### Values of density of states near the Fermi level and formation energy for crystals that contain titanium

Listed here are 15 crystals that contain titanium together with their density of states near the Fermi level and formation energy. All values were obtained from PBEsol calculations carried out in VASP.

\begin{tabular}{lrr}
\hline
crystal & DOS within 0.2 eV of the Fermi level (states/eV per atom) & formation energy (eV/atom) \\
\hline
HfTi4CN4 (Imm2) & 0.358 & -1.762 \\
BaSrTi2S6 (P-6m2) & 0.240 & -1.669 \\
Ti3MoCN3 (Amm2) & 0.343 & -1.376 \\
Ti3MnS6 (R-3) & 0.443 & -1.340 \\
Ti3VC2N2 (R3m) & 0.402 & -1.304 \\
Ti3Ta2CN4 (Cm) & 0.586 & -1.226 \\
Ti2Ta3C5 (I4/mmm) & 0.304 & -0.799 \\
TiReSi (P-62m) & 0.240 & -0.780 \\
TiTaAlC (P-3m1) & 0.273 & -0.678 \\
TiAlWC (P-6m2) & 0.534 & -0.494 \\
ZrTiTa2Si4 (Pmmm) & 0.491 & -0.443 \\
TiSnTe (P3m1) & 0.619 & -0.337 \\
MgTi2Ga (I-4m2) & 1.225 & -0.096 \\
HfTi2 (C2/m) & 1.611 & 0.094 \\
TiAl2 (fluorite) & 0.638 & 0.276 \\
\hline
\end{tabular}

At 0.276 eV/atom, TiAl2 has the highest formation energy in the table, and HfTi4CN4, at -1.762 eV/atom, has the lowest. As a rule, though with some exceptions, the density of states near the Fermi level is higher for crystals whose formation energy is higher.

Compared with Ti3MnS6, TiTaAlC has a higher formation energy (-0.678 eV/atom versus -1.340 eV/atom) but a lower density of states near the Fermi level (0.273 states/eV per atom versus 0.443 states/eV per atom), contrary to the general pattern. Separating the 4 crystals that contain nitrogen from the rest gives mean formation energy values of -1.417 eV/atom and -0.570 eV/atom respectively.